Crystals that contain sulfur compared by minimum direct gaps

We calculated the minimum direct gaps of 8 crystals that contain sulfur with r2SCAN, using VASP, and collected the results in the table below. For the structures, we relied on a prior relaxation with PBE. The mean atomic mass needs no calculation of this kind, since the formula fixes it.

```
crystal      structure  minimum direct gap (eV)  mean atomic mass (u)
Pb8Te3Se3S2       Pmm2                     0.80                146.34
Pb5TeS4           C2/m                     0.85                129.18
Cd8Te3Se2S3         Pm                     0.81                 96.01
Cd5TeSe2S2       I-4m2                     0.85                 91.17
Zn3TeSeS          P3m1                     0.81                 72.46
SrSnS3            Pnma                     1.02                 60.50
MgZn3Se2S2          Pm                     2.15                 55.31
MnS          NiAs type                     1.21                 43.50
```

Of all the crystals listed, MgZn3Se2S2 has the largest minimum direct gap at 2.15 eV, while Pb8Te3Se3S2 has the smallest at 0.80 eV. The minimum direct gap and the mean atomic mass mostly move in opposite directions here. A crystal with a larger minimum direct gap usually has a lower mean atomic mass. One exception is Pb5TeS4 compared with Zn3TeSeS: Pb5TeS4 has the larger minimum direct gap of the two (0.85 eV against 0.81 eV), yet its mean atomic mass is higher (129.18 u against 72.46 u). The mean minimum direct gap is 0.82 eV for the group of 5 crystals that contain tellurium, against 1.46 eV outside that group. For Pb8Te3Se3S2 the minimum direct gap is 0.80 eV and for Cd8Te3Se2S3 it is 0.81 eV, which is nearly the same. The mean atomic masses differ clearly, though, at 146.34 u and 96.01 u.